Calculated band gap, effective electron mass and formation energy for crystals that contain cadmium

This table gathers calculated band gap, effective electron mass and formation energy for 18 crystals that contain cadmium. The calculations were done in VASP with r2SCAN.

| crystal | band gap (eV) | electron mass (mₑ) | formation energy (eV/atom) |
|---|---|---|---|
| MgCdS2O8 (Amm2) | 4.586 | 0.49 | -1.83 |
| Sr4MgCdSi4O14 (P-4) | 4.522 | 0.49 | -3.12 |
| Mg3Zn2CdS6 (Pm) | 2.735 | 0.23 | -1.27 |
| Mg2ZnCdS4 (Cm) | 2.652 | 0.22 | -1.26 |
| Ti3ZnCdO8 (R3m) | 2.438 | 0.75 | -2.68 |
| MgZnCd2S4 (Cm) | 2.161 | 0.20 | -1.04 |
| AlGa3Cd2Se8 (C2) | 2.038 | 0.18 | -0.80 |
| MnCdTe2 (Cm) | 1.697 | 0.18 | -0.58 |
| Mg2Zn5CdO8 (P1) | 1.539 | 0.24 | -1.91 |
| MgZnCd4Te6 (Cm) | 1.429 | 0.11 | -0.64 |
| MgCd4Se5 (I-4m2) | 1.367 | 0.13 | -0.89 |
| Cd3SeS2 (R3) | 1.366 | 0.13 | -0.78 |
| Mg3ZnCd4O8 (P1) | 1.202 | 0.23 | -1.87 |
| Mg2Zn2Cd4Te5Se3 (Pm) | 1.201 | 0.13 | -0.75 |
| Mg2Cd3Sn3O8 (C2) | 1.045 | 1.04 | -1.56 |
| CdSnPbS3 (P3m1) | 0.660 | 0.27 | -0.58 |
| CdSnO2 (Pmn2_1) | 0.471 | 0.18 | -1.15 |
| CdCu2SnO4 (C2/m) | 0.431 | 0.47 | -1.20 |

As a rule of thumb for this table, the effective electron mass is smaller in crystals whose formation energy is higher. Not every pair fits. CdSnPbS3 has a formation energy of -0.58 eV/atom and CdSnO2 one of -1.15 eV/atom, so the formation energy of CdSnPbS3 is higher, but the effective electron mass of CdSnPbS3 is larger: 0.27 mₑ, compared with 0.18 mₑ for CdSnO2. We find a further case in CdCu2SnO4 and Mg3ZnCd4O8. With -1.20 eV/atom, the formation energy of CdCu2SnO4 is higher than the -1.87 eV/atom of Mg3ZnCd4O8, yet the effective electron mass of CdCu2SnO4, 0.47 mₑ, is larger than that of Mg3ZnCd4O8, 0.23 mₑ. Among the crystals that contain oxygen, 8 in all, the mean effective electron mass is 0.49 mₑ, while the remaining crystals average 0.18 mₑ.